Crystals that contain cadmium, density and mean nearest-neighbour distance

For 13 crystals that contain cadmium I calculated the density and mean nearest-neighbour distance with r2SCAN-L, using VASP. The results are in the table below. Mean atomic masses are not from the calculations but from the formulas.

| crystal | density (g/cm³) | mean atomic mass (u) | mean nearest-neighbour distance (Å) |
|---|---|---|---|
| Sc2CdO4 (R3m) | 4.72 | 38.05 | 2.0923 |
| ZnCdO2 (P-4m2) | 6.17 | 52.45 | 2.0469 |
| ZnAlCdAgS4 (I-4) | 4.19 | 55.11 | 2.3403 |
| AlCd2AgS4 (I-42m) | 4.33 | 60.99 | 2.3682 |
| Ga2CdGeAs4 (I-42m) | 5.33 | 78.02 | 2.4806 |
| Ga2CdSnAs4 (I-42m) | 5.41 | 83.78 | 2.5251 |
| CdSnAsP (R3m) | 5.10 | 84.25 | 2.5391 |
| CdCu2SnSe4 (I-42m) | 5.62 | 84.26 | 2.4832 |
| CdCuAgSnSe4 (I-4) | 5.60 | 89.80 | 2.5042 |
| Cd2Cu (antifluorite) | 7.75 | 96.12 | 2.7174 |
| MgCdTe2 (P-3m1) | 5.96 | 97.98 | 3.0015 |
| CdCu2GeTe4 (I-42m) | 5.89 | 102.82 | 2.6237 |
| Cd2Pt (antifluorite) | 10.42 | 139.97 | 2.7909 |

Sorting by mean nearest-neighbour distance puts the crystals roughly, but not exactly, in order of rising mean atomic mass. Ga2CdSnAs4 does not fit the trend. Compared with CdCu2SnSe4, its mean nearest-neighbour distance is larger (2.5251 Å against 2.4832 Å), while its mean atomic mass is lower (83.78 u against 84.26 u). The largest mean nearest-neighbour distance in the table belongs to MgCdTe2 (3.0015 Å), the smallest to ZnCdO2 (2.0469 Å).